### Silicon-doped crystals that contain germanium compared by change in volume per atom, gap between filled and empty levels and distance to the site's neighbours

Here we compare 10 silicon-doped crystals that contain germanium by their change in volume per atom, gap between filled and empty levels and distance to the site's neighbours. All values come from calculations with r2SCAN+rVV10 in the unnamed code.

```
crystal    crystal structure                      defect  change in volume (%)  gap between filled and empty levels (eV)  mean distance to neighbours (Å)
Li2GeO3               Cmc2_1  Si-doped, cell of 36 atoms                  -1.3                                       4.6                            1.646
ZnGeO3                   R-3  Si-doped, cell of 40 atoms                  -1.1                                       3.4                            1.803
In2Ge2O7               Fd-3m  Si-doped, cell of 44 atoms                  -1.1                                       2.1                            1.795
PdGeS3                  C2/m  Si-doped, cell of 30 atoms                  -0.5                                       1.3                            2.143
GeSe                    Pnma  Si-doped, cell of 32 atoms                  -0.4                                       1.0                            2.456
ZnCu2GeS4              I-42m  Si-doped, cell of 40 atoms                  -0.7                                       0.9                            2.154
CuIrGeS4                Imma  Si-doped, cell of 28 atoms                  -1.1                                       0.8                            2.333
Al6Ge5                  R-3c  Si-doped, cell of 44 atoms                  -0.2                                       0.0                            2.539
ZnGeP2                 I-42d  Si-doped, cell of 32 atoms                   0.4                                       0.0                            2.373
GeSb4Te7               P-3m1  Si-doped, cell of 48 atoms                  -1.8                                       0.0                            2.967
```

If we average over the 3 crystals that contain oxygen, we obtain a gap between filled and empty levels of 3.4 eV. The remaining crystals give 0.6 eV. As a rule, the distance to the site's neighbours is smaller where the gap between filled and empty levels is larger. Si-doped GeSe runs against this tendency: its gap between filled and empty levels is larger than that of Si-doped CuIrGeS4 (1.0 eV against 0.8 eV), yet its distance to the site's neighbours is larger (2.456 Å against 2.333 Å).